# Calculated shear modulus, volume per atom and bulk modulus for crystals that contain rhenium

The table listed the shear modulus, volume per atom and bulk modulus of 8 crystals that contain rhenium, calculated with r2SCAN in VASP.

| crystal | shear modulus (GPa) | volume per atom (Å³) | bulk modulus (GPa) |
|---|---|---|---|
| OsRe (Pmma) | 247.7 | 14.339 | 419.79 |
| OsRe7 (P-6m2) | 196.3 | 14.609 | 402.24 |
| ReMoO6 (P4mm) | 97.8 | 13.550 | 194.12 |
| ReO3 (ReO3 type) | 131.8 | 13.350 | 259.20 |
| K2ReBr6 (Fm-3m) | 7.9 | 31.713 | 15.41 |
| Cs2ReCl6 (Fm-3m) | 7.2 | 30.893 | 13.27 |
| K2ReI6 (Fm-3m) | 5.7 | 40.896 | 12.35 |
| Os7Re (P-6m2) | 276.7 | 14.114 | 432.98 |

The order of the crystals by bulk modulus was the same as their order by shear modulus, with no exception. Os7Re showed the highest bulk modulus in the table (432.98 GPa), while the lowest bulk modulus, 12.35 GPa, was found for K2ReI6. Taken separately, the 3 crystals that contain osmium averaged 418.34 GPa in bulk modulus, while the others averaged 98.87 GPa.